We ran RPBE calculations in GPAW on 19 crystals of three elements and collected their density of states near the Fermi level and Fermi velocity in the table below. We did not relax the structures again here. They come from an earlier relaxation with PBEsol. Unlike the other columns, the mean atomic mass is simply worked out from the formula.

```
crystal               DOS within 0.2 eV of the Fermi level (states/eV per atom)  mean atomic mass (u)  mean Fermi velocity (×10⁵ m/s)
GaAuSn (I4mm)                                                             0.424                   128                            10.8
CdSnTe2 (R-3m)                                                            0.240                   122                             6.1
CdSnSb2 (R3m)                                                             0.204                   119                             4.5
HfWN2 (P-6m2)                                                             0.315                    98                             2.7
Al2PtRh (P4/mmm)                                                          0.391                    88                             5.9
GaCuSn (I4mm)                                                             0.389                    84                            11.5
Al2CoPt (P4/mmm)                                                          0.311                    77                             6.5
HfMoC2 (R-3m)                                                             0.313                    75                             5.1
HfTiSi2 (P4/mmm)                                                          0.267                    71                             3.3
HfTiN2 (P4/mmm)                                                           0.395                    64                             7.6
CuSbS2 (R-3m)                                                             0.151                    62                             4.5
HfTiB2 (P4/mmm)                                                           0.568                    62                             6.2
Ti2SnO (Cmmm)                                                             0.384                    58                             3.8
Al2CoRu (P4/mmm)                                                          0.553                    53                             3.9
AlCoCu2 (P4mm)                                                            0.503                    53                             3.6
TiMoSi2 (Pmm2)                                                            0.460                    50                             5.1
MnCoS (half-Heusler)                                                      0.650                    49                             2.4
CoNiS2 (P-3m1)                                                            0.848                    45                             3.1
VMoC2 (R-3m)                                                              0.553                    43                             5.2
```

Where the density of states near the Fermi level is higher, the mean atomic mass is usually lower. An exception to watch for is GaAuSn. Its density of states near the Fermi level of 0.424 states/eV per atom is above the 0.151 states/eV per atom of CuSbS2, and still its mean atomic mass (128 u) is higher than that of CuSbS2 (62 u). For the 5 entries that contain cobalt, the mean density of states near the Fermi level comes to 0.573 states/eV per atom. For all other entries it is 0.361 states/eV per atom.